For 17 point defects in crystals that contain ruthenium, the change in volume per atom and substitution energy were calculated with MACE-MPA-0 using MACE. The results are collected in the following table.

```
crystal     crystal structure                      defect  change in volume (%)  substitution energy (eV)
AlAgRhRu                F-43m  Mn-doped, cell of 32 atoms                   0.4                    -0.694
NiRuSi4                P4/mmm  Ir-doped, cell of 24 atoms                   0.2                    -0.511
Ru7Mo                    Cmm2   W-doped, cell of 32 atoms                   0.1                    -0.025
Ir3RuO8                  Cmmm  Bi-doped, cell of 24 atoms                   4.4                    -0.024
Ru6WMo                  P-6m2  Fe-doped, cell of 24 atoms                  -0.8                     0.454
YAl2Ru3                P6/mmm  Sb-doped, cell of 36 atoms                   1.2                     0.689
Al3Ru2                 I4/mmm  Ga-doped, cell of 25 atoms                   0.1                     0.720
Ru                        hcp  Lu-doped, cell of 36 atoms                   1.6                     0.793
TaAlRu2                P4/mmm  Mo-doped, cell of 32 atoms                  -0.4                     1.240
Al4RhRu3                Im-3m  Cu-doped, cell of 32 atoms                  -0.2                     1.351
Ti2NbAlRu4               R-3m  Zn-doped, cell of 32 atoms                   0.1                     1.440
Al4CuRu                P4/nmm  Mn-doped, cell of 24 atoms                   0.4                     1.493
Ru3Re                P6_3/mmc  Cd-doped, cell of 24 atoms                   0.9                     2.037
Al2Ru                  I4/mmm  Cu-doped, cell of 27 atoms                   0.3                     2.131
Sr2TiRuO6              P4/mmm   H-doped, cell of 40 atoms                  -0.4                     2.468
RuO2                 P4_2/mnm   H-doped, cell of 24 atoms                  -0.6                     2.767
Sr2RuO4                I4/mmm   P-doped, cell of 35 atoms                   3.4                     4.444
```

Knowledge of the change in volume per atom of a crystal in this table gives little indication of its substitution energy. The 4 crystals that contain oxygen have a mean change in volume per atom of 1.7 %, compared with 0.3 % for the remaining ones. The crystals Bi-doped Ir3RuO8 and Fe-doped Ru6WMo mark the two ends of the range in change in volume per atom, with 4.4 % and -0.8 %, respectively. Each defect is taken as neutral. The energies assume that atoms are exchanged with the pure elements.